### Computed density and mean nearest-neighbour distance of crystals of three elements

The table lists the density and mean nearest-neighbour distance of 9 crystals of three elements, which we calculate with MACE-MPA-0+D3(BJ) in MACE 0.3.16. The column for mean atomic mass follows directly from each formula and involves no calculation of the crystal.

```
crystal   structure  density (g/cm³)  mean atomic mass (u)  mean nearest-neighbour distance (Å)
BiSbTe3        P3m1            7.247                 142.7                                3.069
Mo4Se5S3       P3m1            6.268                  72.9                                2.471
ScGaS3         P3m1            3.336                  42.2                                2.358
CsAuO          Cmcm            6.218                 115.3                                2.348
PdPtCl4          Pc            5.436                  73.9                                2.319
Sc2InN3      I4/mmm            5.833                  41.1                                2.208
LiInO2     I4_1/amd            5.848                  38.4                                2.183
GaAl3N4       P-4m2            4.012                  25.8                                1.898
CdH2O2        P-3m1            4.812                  29.3                                1.246
```

A higher mean atomic mass tends to go with a higher density in this set. One exception involves ScGaS3 and LiInO2. The mean atomic mass of ScGaS3 is higher (42.2 u against 38.4 u), but its density is lower (3.336 g/cm³ against 5.848 g/cm³). Although the atoms of ScGaS3 are heavier than those of LiInO2, ScGaS3 has the lower density. Density is mean atomic mass over volume per atom, and the volume per atom of ScGaS3 (21.0 Å³) exceeds that of LiInO2 (10.9 Å³).